**Calculated volume per atom and transverse speed of sound for crystals that contain oxygen**

The table lists the volume per atom and transverse speed of sound of 11 crystals that contain oxygen, calculated with PBEsol in the unnamed plane-wave code.

| crystal | structure | volume per atom (Å³) | transverse speed of sound (km/s) |
|---|---|---|---|
| Si2CO6 | C2 | 10.3 | 4.6 |
| HfSiGeSnO8 | Cmm2 | 10.5 | 4.1 |
| KBaTa2O6 | Fm-3m | 13.1 | 3.8 |
| Ba2ZrHfO6 | P4/mmm | 14.5 | 3.7 |
| TiVO4 | I-4m2 | 10.9 | 3.3 |
| Sr6Li2SbAsO12 | R-3 | 13.4 | 3.2 |
| Fe2TeSO8F2 | C2 | 12.9 | 2.8 |
| TaNbAg2O6 | R3 | 12.0 | 2.2 |
| HfMoO5 | Pmc2_1 | 17.4 | 1.6 |
| ZnCdHgO3 | C2/m | 13.2 | 1.4 |
| Cs2InCuO2 | C2/m | 30.3 | 1.1 |

Crystals with a larger volume per atom mostly have a lower transverse speed of sound. The tendency does not hold for Ba2ZrHfO6 and TaNbAg2O6. Although Ba2ZrHfO6 has a larger volume per atom (14.5 Å³ against 12.0 Å³), its transverse speed of sound of 3.7 km/s is higher than the 2.2 km/s of TaNbAg2O6. Cs2InCuO2 has the largest volume per atom in the table, 30.3 Å³, and Si2CO6 has the smallest volume per atom, 10.3 Å³.